Defect formation energy, maximum shift of a host atom and outward shift of the neighbours of point defects in crystals that contain aluminium

We calculated the defect formation energy, maximum shift of a host atom and outward shift of the neighbours of 12 point defects in crystals that contain aluminium. The method was PBE, and the program was VASP.

| crystal | crystal structure | defect | defect formation energy (eV) | max. shift of a host atom (Å) | mean outward shift of neighbours (Å) |
|---|---|---|---|---|---|
| Al3Ag | Cu3Au type | Ag-on-Al antisite, cell of 32 atoms | -0.5 | 0.03 | -0.002 |
| TaNbAl6 | C2/m | Ta-on-Al antisite (next to 8 Al, 1 Nb and 3 Ta), cell of 24 atoms | 1.6 | 0.05 | -0.002 |
| Al10WMo | P312 | W-on-Al antisite (site 3 of 5), cell of 36 atoms | 1.1 | 0.06 | -0.017 |
| Al8AsP7 | Pmm2 | P-on-Al antisite (site 1 of 6), cell of 32 atoms | 2.9 | 0.06 | 0.025 |
| Al7GaAs4P4 | Pmm2 | As-on-P antisite (next to 4 Al), cell of 32 atoms | 0.3 | 0.07 | 0.067 |
| AlAuPt10P2 | Pmmm | P vacancy, cell of 27 atoms | 2.8 | 0.08 | -0.055 |
| NbAlCo2 | P4/mmm | Al-on-Co antisite, cell of 32 atoms | 0.4 | 0.13 | 0.045 |
| ZrAl2 | P6_3/mmc | Al-on-Zr antisite, cell of 36 atoms | 0.4 | 0.13 | 0.006 |
| GaAlP2 | R3m | Ga-on-P antisite (next to 1 Al and 3 Ga), cell of 28 atoms | 3.0 | 0.14 | 0.091 |
| Al3InN4 | Pm-3m | Al vacancy, cell of 31 atoms | 4.8 | 0.21 | 0.192 |
| AlBN2 | R3m | N vacancy (next to 1 Al and 3 B), cell of 27 atoms | 3.9 | 0.62 | 0.231 |
| Ta2Nb2Al10CuAg | I4/mmm | Nb vacancy, cell of 31 atoms | 1.4 | 0.64 | 0.076 |

Crystals with a larger outward shift of the neighbours mostly have a larger maximum shift of a host atom as well. There are exceptions. Among the departures from this tendency is the Ag-on-Al antisite in Al3Ag. Its outward shift of the neighbours of -0.002 Å exceeds the -0.055 Å of the P vacancy in AlAuPt10P2, whereas its maximum shift of a host atom (0.03 Å) is smaller than the 0.08 Å found for the P vacancy in AlAuPt10P2. The As-on-P antisite in Al7GaAs4P4 and the Al-on-Zr antisite in ZrAl2 also break the trend. The outward shift of the neighbours of the As-on-P antisite in Al7GaAs4P4 is larger, at 0.067 Å against 0.006 Å. But the maximum shift of a host atom of the As-on-P antisite in Al7GaAs4P4 is smaller, at 0.07 Å against 0.13 Å. The outward shift of the neighbours is largest for the N vacancy in AlBN2 (0.231 Å) and smallest for the P vacancy in AlAuPt10P2 (-0.055 Å).

All defects here carry no charge. The energies assume that atoms are exchanged with the pure elements.